In the following table you will find 10 crystals that contain lead together with their minimum direct gap, mean nearest-neighbour distance and density. All of these numbers were calculated with WC in SIESTA 5.4.2.

```
crystal        structure  minimum direct gap (eV)  mean nearest-neighbour distance (Å)  density (g/cm³)
Li6PbO5             I4mm                    1.512                                1.967            4.450
Pb4TeSe3            Cmmm                    0.215                                3.084            8.189
CdPbTeSe            P3m1                    1.206                                2.794            6.233
PbSbS2Br            C2/m                    1.239                                2.753            5.593
Pb3Te2Se          I4/mmm                    0.421                                3.128            8.166
HgPbTeSe            P3m1                    0.682                                2.800            7.211
SrZrHfPbO6         F-43m                    3.068                                2.231            7.787
BaTi2PbO6         P4/mmm                    1.927                                2.132            7.218
Ca2Pb       antifluorite                    1.280                                3.259            4.477
Li2PbO2             C2/c                    2.414                                1.926            5.746
```

Of all the crystals here, SrZrHfPbO6 has the largest minimum direct gap (3.068 eV), while Pb4TeSe3 has the smallest (0.215 eV). As a tendency, the minimum direct gap falls as the mean nearest-neighbour distance rises in this table. Compare Ca2Pb with HgPbTeSe. Although Ca2Pb has the larger mean nearest-neighbour distance, 3.259 Å against 2.800 Å, its minimum direct gap of 1.280 eV is larger than that of HgPbTeSe, 0.682 eV.